Results for crystals of three elements: Poisson's ratio, shear modulus and transverse speed of sound

The table lists Poisson's ratio, shear modulus and transverse speed of sound for 19 crystals of three elements, calculated with PBEsol in the unnamed plane-wave code.

```
crystal    structure  Poisson's ratio  shear modulus (GPa)  transverse speed of sound (km/s)
Na3CrF6        P-31c           0.3027                17.87                             2.497
CaAu2Sn2        C2/m           0.3779                19.06                             1.431
GaIn6Sb7         R3m           0.2899                21.37                             1.943
Ca3GeS          Pnma           0.2816                22.27                             2.831
CdSn4Se5        I4/m           0.3003                25.42                             1.999
Zn2TeSe        I-42d           0.3002                26.30                             2.167
Al2In3P5        Imm2           0.2868                37.05                             3.061
HfZn2Ge       P4/mmm           0.2801                59.89                             2.443
AlGaIr2       P4/mmm           0.3750                67.23                             2.136
PdPtSi2       Pmn2_1           0.3199                75.36                             2.733
IrWO4         I4_1md           0.3670                80.51                             2.693
AlFe2Sn         R-3m           0.2778                95.81                             3.418
Fe2Ni4Pt3       C2/m           0.3193                96.23                             2.624
TaVAl6        P4/mmm           0.1813               107.60                             4.446
TaSiP         P4/nmm           0.2538               111.94                             3.533
Al4RhRu3       Im-3m           0.2767               114.45                             3.756
AlIn2N3         Immm           0.2500               118.99                             4.020
Al4CuIr5      P4/mmm           0.2791               129.28                             3.015
TiNbB4        P6/mmm           0.1565               253.08                             6.584
```

The highest Poisson's ratio in the table belongs to CaAu2Sn2 (0.3779), the lowest to TiNbB4 (0.1565). In general, where the Poisson's ratio is higher, the transverse speed of sound is lower. IrWO4 and GaIn6Sb7 deviate from this tendency. IrWO4 has the higher Poisson's ratio of the two (0.3670 against 0.2899), yet its transverse speed of sound is higher than that of GaIn6Sb7 (2.693 km/s against 1.943 km/s). Mean Poisson's ratio: 0.3404 for the 3 crystals that contain iridium, 0.2784 for the remaining crystals.